## Point defects in crystals that contain sulfur and their outward shift of the neighbours and maximum shift of a host atom

We calculated the outward shift of the neighbours and maximum shift of a host atom of 13 point defects in crystals that contain sulfur with CHGNet 0.3.0 in the chgnet package. The results are collected in the table below.

| crystal | crystal structure | defect | mean outward shift of neighbours (Å) | max. shift of a host atom (Å) |
|---|---|---|---|---|
| Mg2Zn3S5 | R3m | S vacancy (site 2 of 5), cell of 29 atoms | 0.1 | 0.354 |
| Mg3CdS4 | R3m | Mg-on-Cd antisite, −1.5% biaxial strain in the (111) plane, cell of 32 atoms | -0.1 | 0.089 |
| Rb3InS3 | C2/m | Rb vacancy (next to 6 S), cell of 27 atoms | 0.1 | 0.338 |
| ZnS | R3m | Zn vacancy (site 1 of 5), cell of 29 atoms | 0.1 | 0.104 |
| ZnCd3SeS3 | R3m | Cd-on-Zn antisite, cell of 32 atoms | 0.2 | 0.181 |
| Ge2TeS | Pm | Te vacancy, +0.8% biaxial strain in the (001) plane, cell of 31 atoms | -0.3 | 0.859 |
| Zn6TeSeS4 | P3m1 | Te-on-S antisite (site 4 of 4), cell of 36 atoms | 0.2 | 0.224 |
| ZnCd3Se2S2 | P3m1 | Zn-on-Cd antisite (next to 1 S and 3 Se), cell of 32 atoms | -0.2 | 0.229 |
| CdCu2SnS4 | I-42m | Cd vacancy, cell of 31 atoms | 0.0 | 0.098 |
| Zn2Cd4Se5S | P3m1 | Cd vacancy (site 3 of 4), cell of 35 atoms | 0.0 | 0.205 |
| ZrHf2Se3S3 | – | Zr-on-Hf antisite (next to 2 S and 4 Se), sheet, cell of 27 atoms | 0.0 | 0.043 |
| Rb2S | antifluorite | S vacancy, cell of 23 atoms | 0.2 | 0.233 |
| TaMoSe2S2 | – | Ta vacancy, sheet, cell of 35 atoms | -0.1 | 0.185 |

The maximum shift of a host atom does not follow the outward shift of the neighbours in any clear way for these crystals. Among these crystals, the maximum shift of a host atom ranges from 0.043 Å for the Zr-on-Hf antisite in ZrHf2Se3S3 to 0.859 Å for the Te vacancy in Ge2TeS.